Calculated Debye temperature, density, shear modulus and band gap of crystals of space group R-3m

For 13 crystals of space group R-3m, the Debye temperature, density, shear modulus and band gap were calculated with PBE using CP2K. The results are collected in the following table.

| crystal | elastic Debye temperature (K) | density (g/cm³) | shear modulus (GPa) | band gap (eV) |
|---|---|---|---|---|
| BaSrF4 | 310.0 | 4.385 | 27.16 | 6.395 |
| Li5BrCl4 | 375.9 | 2.366 | 21.16 | 4.958 |
| ZrTaGe2 | 316.7 | 8.967 | 58.52 | 0.000 |
| Pb7Se3S4 | 215.5 | 7.612 | 30.03 | 0.455 |
| LiYS2 | 366.8 | 3.243 | 29.94 | 1.987 |
| AlCuTe2 | 245.3 | 6.234 | 27.34 | 0.000 |
| AlGa | 184.0 | 4.574 | 9.14 | 0.000 |
| Li6BiSb | 299.3 | 4.193 | 24.34 | 0.471 |
| NaInF4 | 320.8 | 4.350 | 22.91 | 3.859 |
| BaPbF4 | 247.7 | 5.955 | 23.84 | 4.618 |
| TlCd3 | 77.5 | 8.811 | 4.00 | 0.000 |
| LiSbS2 | 324.0 | 3.838 | 28.01 | 0.993 |
| SrPbF4 | 278.4 | 5.817 | 27.52 | 4.556 |

There is a general tendency for the density to be lower in crystals with a higher Debye temperature. Not every pair follows the trend, however. ZrTaGe2 has a higher Debye temperature than AlGa, with 316.7 K compared with 184.0 K, but its density of 8.967 g/cm³ is higher than the 4.574 g/cm³ of AlGa. No crystal in the table exceeds the Debye temperature of Li5BrCl4, which is 375.9 K, and none falls below that of TlCd3, which is 77.5 K.

Volumes calculated with PBE tend to be slightly larger than measured ones, so the resulting densities are somewhat low.